Each of the 6 films with (11-20) faces in this table has its ionisation energy and electron affinity from a PBE+D3(BJ) calculation run in VASP. The atomic positions and cell shapes were taken from PBEsol relaxations done beforehand.

<table>
<tr><th>crystal</th><th>crystal structure</th><th>film</th><th>ionisation energy (eV)</th><th>electron affinity (eV)</th></tr>
<tr><td>Mg2BrCl3(11-20)</td><td>P-6m2</td><td>6.5 Å</td><td>6.7</td><td>3.6</td></tr>
<tr><td>Ga2InSb2As(11-20)</td><td>P3m1</td><td>6.5 Å</td><td>4.7</td><td>4.5</td></tr>
<tr><td>BaSrPI(11-20)</td><td>R3m</td><td>6.9 Å</td><td>3.0</td><td>2.3</td></tr>
<tr><td>ZnCd2Te3(11-20)</td><td>P3m1</td><td>4.5 Å</td><td>5.3</td><td>3.2</td></tr>
<tr><td>Al4C3(11-20)</td><td>R-3m</td><td>6.7 Å</td><td>4.7</td><td>3.3</td></tr>
<tr><td>CsKBr2(11-20)</td><td>P-3m1</td><td>9.4 Å</td><td>5.7</td><td>1.7</td></tr>
</table>

There is no obvious trend linking electron affinity to ionisation energy among these crystals. Of all the crystals listed, Ga2InSb2As(11-20) has the largest electron affinity (4.5 eV) and CsKBr2(11-20) the smallest electron affinity (1.7 eV).